# Calculated electron affinity, minimum direct gap and ionisation energy: films with (110) faces

Let me start with what is in the table: 16 films with (110) faces and their electron affinity, minimum direct gap and ionisation energy, each value from a VASP 6.6.1 calculation with revTPSS. Before any of these calculations, the crystal structures had been relaxed with PBEsol, which is another method.

| crystal | crystal structure | film | electron affinity (eV) | minimum direct gap (eV) | ionisation energy (eV) |
|---|---|---|---|---|---|
| Zn5Se3S2(110) | – | 10 Å, S at the surface | 3.742 | 2.02 | 5.759 |
| BaPbTe2(110) | – | 10 Å, Pb at the surface | 4.441 | 0.98 | 5.325 |
| Si(110) | diamond | 11.5 Å, H-capped | 3.816 | 0.94 | 4.756 |
| Rb2Ag5Br7(110) | – | 14 Å, Rb at the surface | 0.859 | 1.20 | 1.862 |
| Zn2TeSe(110) | – | 8 Å, Te at the surface | 3.163 | 1.89 | 5.052 |
| CuBS2(110) | I-42d | 7.0 Å | 3.859 | 1.56 | 5.361 |
| InAlN2(110) | P4/mmm | 6.6 Å | 3.300 | 1.52 | 3.576 |
| SiGe(110) | zinc blende | 3.9 Å, H-capped | 2.853 | 2.21 | 5.061 |
| CsKSe(110) | half-Heusler | 8.5 Å | 1.464 | 1.96 | 3.357 |
| CdTe(110) | zinc blende | 13.8 Å | 3.799 | 1.48 | 5.280 |
| Na2Ag5Br7(110) | – | 14 Å, Na at the surface | 3.008 | 1.64 | 4.455 |
| GaAs(110) | zinc blende | 6.0 Å | 4.833 | 0.91 | 5.007 |
| Zn2SeO(110) | – | 8 Å, O at the surface | 4.694 | 0.68 | 5.375 |
| LiInSe2(110) | I-42d | 4.2 Å | 3.486 | 2.71 | 6.022 |
| TiSnS4(110) | Imma | 5.0 Å | 5.174 | 0.87 | 6.043 |
| NaSi2N3(110) | Cmc2_1 | 4.8 Å | 1.260 | 3.25 | 4.197 |

On the whole, electron affinity and minimum direct gap pull in opposite directions, in the sense that crystals whose electron affinity is larger mostly have a smaller minimum direct gap. Take Zn5Se3S2(110) and Rb2Ag5Br7(110), though. The electron affinity of Zn5Se3S2(110) is larger, 3.742 eV to 0.859 eV, but its minimum direct gap, at 2.02 eV, is larger than the 1.20 eV of Rb2Ag5Br7(110). Here's one grouping: 3 crystals that contain silicon, with a mean minimum direct gap of 2.13 eV, and the others, with a mean of 1.49 eV.